### Table of mean nearest-neighbour distance, minimum optical phonon frequency, effective electron mass and band gap for crystals of space group Pmn2_1

For each of 10 crystals of space group Pmn2_1, the table gives the mean nearest-neighbour distance, minimum optical phonon frequency, effective electron mass and band gap as calculated with PBEsol in GPAW.

```
crystal  mean nearest-neighbour distance (Å)  min. optical phonon at Γ (cm⁻¹)  electron mass (mₑ)  band gap (eV)
LiGaSeS                                 2.35                               24                 0.2          0.705
InAlSb2                                 2.69                               28                 0.1          0.489
GaInSeS                                 2.46                               44                 0.2          0.890
MgZnSe2                                 2.47                               50                 0.1          1.825
Al2SbAs                                 2.51                               58                 0.3          0.784
LiGaS2                                  2.26                               66                 0.3          1.442
OsTeSe                                  2.50                               99                 0.4          0.555
RuTeSe                                  2.50                              110                 0.8          0.487
RuAsP                                   2.33                              136                 0.7          0.332
FeSeS                                   2.25                              164                 1.4          0.551
```

At the top of the minimum optical phonon frequency range is FeSeS with 164 cm⁻¹, and at the bottom is LiGaSeS with 24 cm⁻¹. The effective electron mass and the minimum optical phonon frequency tend to move together in this set: crystals with a larger effective electron mass usually have a higher minimum optical phonon frequency.

Against this trend, LiGaSeS has a minimum optical phonon frequency of 24 cm⁻¹, which is lower than the 50 cm⁻¹ of MgZnSe2, although its effective electron mass of 0.2 mₑ is larger than the 0.1 mₑ of MgZnSe2. Averaged over the 3 crystals that contain gallium, the minimum optical phonon frequency is 45 cm⁻¹. For the rest it is 92 cm⁻¹.